### Band gap and electron affinity of single layers

This page collects 11 single layers together with their band gap and electron affinity, which we calculated with PBEsol using VASP. These calculations start from structures that had already been relaxed with PBE.

```
crystal,band gap (eV),electron affinity (eV)
Si2Se3S,2.76,3.282
Ga3Se2S,1.91,4.042
GeS,1.57,3.433
MoSe2,1.46,3.930
Ge4SeS3,1.39,3.456
InTe,1.15,3.935
GeSe,1.08,3.512
HfPtSe4,0.93,4.618
BiSb3Te2Se2S2,0.89,4.907
Bi4Sb2Te3Se6,0.82,4.921
TiBrN,0.54,5.772
```

Of all the crystals in the table, TiBrN has the largest electron affinity at 5.772 eV, while Si2Se3S has the smallest at 3.282 eV. Crystals with a larger electron affinity mostly have a smaller band gap, although the trend is not strict. The tendency does not hold for Ga3Se2S and Ge4SeS3. Although the electron affinity of Ga3Se2S is larger (4.042 eV against 3.456 eV), its band gap is larger than that of Ge4SeS3 (1.91 eV against 1.39 eV). Averaged over the 3 crystals that contain germanium, the electron affinity is 3.467 eV, compared with 4.426 eV for the rest.